Point defects in crystals that contain oxygen and their change in volume per atom and maximum gap near the Fermi level

Listed here are 13 point defects in crystals that contain oxygen with their change in volume per atom and maximum gap near the Fermi level. All values were calculated with PBEsol in VASP.

| crystal | crystal structure | defect | change in volume (%) | max. gap near the Fermi level (eV) |
|---|---|---|---|---|
| NbFeO4 | I-4m2 | Co-doped, cell of 36 atoms | -0.54 | 0.26 |
| AlGaCu2O4 | C2/m | Sn-doped, +2.4% biaxial strain in the (10-10) plane, cell of 32 atoms | 3.25 | 0.72 |
| In2O3 | R-3c | Cd-doped, cell of 30 atoms | 0.67 | 0.80 |
| CaCr2O4 | spinel | Cd-doped, cell of 28 atoms | 2.60 | 0.93 |
| Ba2SrTi3O9 | P4mm | Nb-doped, cell of 30 atoms | 0.89 | 1.71 |
| Ba2ZrSnO6 | P4/mmm | Lu-doped, cell of 30 atoms | 1.31 | 1.85 |
| Si3GeO8 | Cmmm | F-doped, cell of 24 atoms | 3.65 | 2.73 |
| Sr2HfTiO6 | I4/m | Sn-doped, cell of 40 atoms | 1.47 | 2.85 |
| ScBiO3 | R3c | Hf-doped, cell of 30 atoms | 0.56 | 2.90 |
| AlBiO3 | R3c | 25% Hf | -1.69 | 2.94 |
| LuY2ScO6 | P3m1 | F-doped, cell of 30 atoms | 0.71 | 3.88 |
| NaCaSiHO4 | P2_1 | Li-doped, cell of 32 atoms | -1.46 | 4.64 |
| BPO4 | I-4 | 12.5% Zn | 3.78 | 6.29 |

At 3.78 %, the change in volume per atom of BPO4 with 12.5% Zn is the largest in the table, while AlBiO3 with 25% Hf has the smallest, -1.69 %. Between maximum gap near the Fermi level and change in volume per atom, the table shows no evident trend. For Hf-doped ScBiO3 and AlBiO3 with 25% Hf, the maximum gap near the Fermi level is nearly identical (2.90 eV, 2.94 eV), while the change in volume per atom is 0.56 % and -1.69 % respectively.